## Band gaps for a set of crystals that contain magnesium

The table lists the band gaps of 14 crystals that contain magnesium, as calculated with revPBE in SIESTA 5.4.2. The structures used had been relaxed beforehand with PBEsol. The mean atomic mass is not a result of the calculations but follows from the chemical formula.

| crystal | structure | mean atomic mass (u) | band gap (eV) |
|---|---|---|---|
| Mg3Au8Pd | P-4m2 | 146.3 | 0.00 |
| MgB2 | P6/mmm | 15.3 | 0.00 |
| Sr2MgWO6 | P4/mbm | 47.9 | 0.00 |
| Mg3Ni8Pd | P-4m2 | 54.1 | 0.00 |
| LiMg14Zr | Amm2 | 27.4 | 0.00 |
| MgTiN2 | P6_3/mmc | 25.0 | 0.00 |
| MgTe3 | P-42_1m | 101.8 | 0.56 |
| MgSc2GeO6 | P4/mmm | 28.3 | 0.96 |
| Sr2MgWO6 | P4/mcc | 47.9 | 1.61 |
| Mg3AlInO6 | R3m | 28.2 | 1.79 |
| MgGaInO4 | R3m | 39.0 | 2.22 |
| MgZnO2 | C2/m | 30.4 | 2.43 |
| Mg8ZnCdO10 | C2/m | 26.6 | 2.94 |
| MgZnAl4O8 | F-43m | 23.3 | 4.68 |

For the 3 crystals that contain zinc, the mean band gap amounts to 3.35 eV. For all others it is 0.65 eV. Within this set, the mean atomic mass gives no clear indication of the band gap.